We report Poisson's ratio, longitudinal speed of sound and elastic constant C12 of 7 crystals that contain selenium, all computed with SG4 using VASP.

```
crystal       structure  Poisson's ratio  longitudinal speed of sound (km/s)  C12 (GPa)
Ga2TeSe2         I4_1md            0.209                                 2.9       12.2
Ba2HfSe2S2       I4/mmm            0.279                                 4.1       29.6
GaHgSbSe            R3m            0.307                                 3.4       33.0
Ga3CuP2Se2        P-4m2            0.290                                 5.1       35.1
HgSe        zinc blende            0.372                                 2.9       45.8
ScCuSe2           I-42d            0.460                                 3.9       58.0
InCu2BSe4           I-4            0.333                                 4.5       62.9
```

Among these crystals, InCu2BSe4 shows the highest elastic constant C12 and Ga2TeSe2 the lowest, with 62.9 GPa and 12.2 GPa. Crystals with a higher Poisson's ratio mostly have a higher elastic constant C12 as well.

One departure: GaHgSbSe exceeds Ga3CuP2Se2 in Poisson's ratio (0.307 against 0.290), while its elastic constant C12 of 33.0 GPa is lower than the 35.1 GPa of Ga3CuP2Se2. The mean elastic constant C12 is 26.8 GPa for the 3 crystals that contain gallium and 49.1 GPa for all others.